This section reports the density and mean nearest-neighbour distance of 12 crystals of four elements. The values were calculated with UPET 0.3.1, using PET-OMAD-S. The mean atomic mass in the table is not a calculated result but follows from the chemical formula.

| crystal | structure | density (g/cm³) | mean atomic mass (u) | mean nearest-neighbour distance (Å) |
|---|---|---|---|---|
| NbSnPb2O6 | P4/mmm | 8.9 | 72.2 | 2.188 |
| ScTaGa2As2 | F222 | 8.6 | 85.9 | 2.665 |
| LuScGaN3 | I4mm | 8.1 | 55.3 | 2.140 |
| Li2TaPO6 | R-3 | 6.0 | 32.2 | 1.791 |
| ZnSnSeC | I2_12_12_1 | 6.0 | 68.8 | 2.203 |
| Zn3HgSe2S2 | P3m1 | 5.8 | 77.3 | 2.398 |
| Ga4As2PN | I-4 | 5.3 | 59.2 | 2.154 |
| Y2Sc2Al3N7 | Cm | 4.7 | 31.9 | 2.034 |
| ScAl3Ga2N6 | P3m1 | 4.3 | 29.1 | 1.922 |
| Li2VO2F | C2/m | 3.9 | 19.3 | 1.982 |
| BaMgC2O6 | R-3c | 3.8 | 28.2 | 1.513 |
| CuBC4N4 | P-43m | 1.9 | 17.8 | 1.278 |

The lowest density was calculated for CuBC4N4, 1.9 g/cm³, whereas NbSnPb2O6 reaches the highest density in the set, 8.9 g/cm³. The mean atomic masses roughly follow the densities, with the higher mean atomic masses found mostly among the crystals of higher density. A counterexample is LuScGaN3, whose density (8.1 g/cm³) is higher than that of Zn3HgSe2S2 (5.8 g/cm³) but whose mean atomic mass (55.3 u) is lower than the value for Zn3HgSe2S2 (77.3 u). Zn3HgSe2S2 is less dense than LuScGaN3 despite its heavier atoms. This follows from the larger volume per atom of Zn3HgSe2S2, 22.2 Å³ against 11.3 Å³. Similarly, the results for Li2TaPO6 and Ga4As2PN do not fit the tendency. With 6.0 g/cm³ and 5.3 g/cm³, respectively, the density is higher for Li2TaPO6, but the mean atomic mass of Li2TaPO6, 32.2 u, is lower than that of Ga4As2PN, 59.2 u. The lower density of Ga4As2PN compared with Li2TaPO6 is explained by its volume per atom of 18.6 Å³, against 8.9 Å³, which outweighs its heavier atoms.